This table holds calculated shear modulus, maximum zone-centre phonon frequency without LO shift and bulk modulus for 15 crystals of space group Cm. The method was SevenNet-l3i5, run in SevenNet.

```
crystal      shear modulus (GPa)  max. phonon at Γ, no LO shift (cm⁻¹)  bulk modulus (GPa)
Al2In4Sb3N3                12.17                                   690                  39
AlGa2InS6                  16.20                                   462                  26
Zn4Te2SeS                  20.24                                   272                  53
Al2In4As3N3                21.12                                   592                  65
NaLiY2Se4                  22.73                                   242                  39
TaReAs3                    35.15                                   275                 114
ZnNiAgPd                   36.98                                   222                 129
AlIn5P6                    38.41                                   401                  63
HfZnO3                     42.34                                   739                  91
MnFe2Ni2Pd                 44.01                                   260                 142
Ti7NiSi8                   62.35                                   466                 145
ScAlGaN3                   68.51                                   710                 162
ZrHf3Si8                   70.58                                   403                 130
Co5NiRu                    88.59                                   298                 207
TaNbAsP                    89.25                                   353                 182
```

The maximum zone-centre phonon frequency without LO shift says little about the bulk modulus here. The two do not follow each other in any clear way. A near match in maximum zone-centre phonon frequency without LO shift (462 cm⁻¹ for AlGa2InS6, 466 cm⁻¹ for Ti7NiSi8) does not mean a near match in bulk modulus. Here it is 26 GPa against 145 GPa. The mean maximum zone-centre phonon frequency without LO shift is 664 cm⁻¹ for the 3 crystals that contain nitrogen, and 366 cm⁻¹ for the rest.

Calculations like these do not tell us whether every crystal here can be made. Some exist only on paper.